We computed the density of states near the Fermi level and Fermi velocity of 8 crystals of two elements with r2SCAN+D3(BJ) in GPAW. The values are listed below. Unlike the other columns, the mean atomic mass does not come from the calculations but simply from the formula.

| crystal | structure | mean atomic mass (u) | DOS within 0.2 eV of the Fermi level (states/eV per atom) | mean Fermi velocity (×10⁵ m/s) |
|---|---|---|---|---|
| BeTe | rock salt | 68.3 | 0.27 | 6.9 |
| CoO2 | CdI2 type | 30.3 | 0.66 | 1.8 |
| ZnAg | CsCl type | 86.6 | 0.23 | 14.7 |
| TaS2 | R3m | 81.7 | 0.75 | 2.7 |
| VS2 | CdI2 type | 38.4 | 0.74 | 3.0 |
| Li3Ge | Fm-3m | 23.4 | 0.31 | 7.9 |
| YBr | P-3m1 | 84.4 | 1.39 | 2.0 |
| Li3In | Fm-3m | 33.9 | 0.36 | 9.2 |

- Looking down the table, one sees that the Fermi velocity mostly runs opposite to the density of states near the Fermi level: crystals with a higher density of states near the Fermi level usually have a lower Fermi velocity.
- TaS2 is an exception to this trend: its density of states near the Fermi level is higher than that of CoO2 (0.75 states/eV per atom against 0.66 states/eV per atom), yet its Fermi velocity is higher (2.7 ×10⁵ m/s against 1.8 ×10⁵ m/s).
- At the two ends of the range in density of states near the Fermi level are YBr, with 1.39 states/eV per atom, and ZnAg, with 0.23 states/eV per atom.